The following table gives density of states near the Fermi level and Fermi velocity for 12 crystals that contain carbon, as calculated by VASP 6.6.1 at the revTPSS level. Crystal structures were relaxed with PBEsol before these calculations. Mean atomic masses are obtained from the formulas and are independent of the calculations.

| crystal | DOS within 0.2 eV of the Fermi level (states/eV per atom) | mean Fermi velocity (×10⁵ m/s) | mean atomic mass (u) |
|---|---|---|---|
| VWC2 (Pmm2) | 0.7 | 3.07 | 64.70 |
| HfAlC2 (P4/mmm) | 0.6 | 4.42 | 57.37 |
| NbVCN (P4/mmm) | 0.5 | 5.30 | 42.47 |
| HfCrC2 (P4/mmm) | 0.5 | 3.06 | 63.63 |
| WMoC (P3m1) | 0.5 | 6.63 | 97.27 |
| TaVCN (R3m) | 0.4 | 4.75 | 64.48 |
| NbVCN (R3m) | 0.4 | 4.75 | 42.47 |
| HfMoC2 (P4/mmm) | 0.4 | 6.75 | 74.62 |
| HfMoC2 (R-3m) | 0.3 | 5.21 | 74.62 |
| Zr2CO (R-3m) | 0.3 | 6.93 | 52.61 |
| TaNbCN (R3m) | 0.3 | 7.87 | 74.97 |
| Si2SnC (Pmm2) | 0.2 | 8.56 | 46.72 |

Fermi velocity and density of states near the Fermi level tend to move in opposite directions across the table. WMoC and TaVCN do not follow this tendency. The Fermi velocity of WMoC is higher (6.63 ×10⁵ m/s vs. 4.75 ×10⁵ m/s), yet its density of states near the Fermi level is higher than that of TaVCN (0.5 states/eV per atom vs. 0.4 states/eV per atom). A further exception is HfMoC2 (P4/mmm), which has the higher Fermi velocity (6.75 ×10⁵ m/s against 5.21 ×10⁵ m/s for HfMoC2 (R-3m)), yet its density of states near the Fermi level is higher than that of HfMoC2 (R-3m) (0.4 states/eV per atom against 0.3 states/eV per atom). With Fermi velocity values of 5.30 ×10⁵ m/s and 5.21 ×10⁵ m/s, NbVCN (P4/mmm) and HfMoC2 (R-3m) are close in Fermi velocity. Their density of states near the Fermi level differs clearly: 0.5 states/eV per atom against 0.3 states/eV per atom. Fermi velocity: maximum 8.56 ×10⁵ m/s for Si2SnC, minimum 3.06 ×10⁵ m/s for HfCrC2. The 4 crystals that contain vanadium have a mean Fermi velocity of 4.47 ×10⁵ m/s. For the others, the mean is 6.18 ×10⁵ m/s.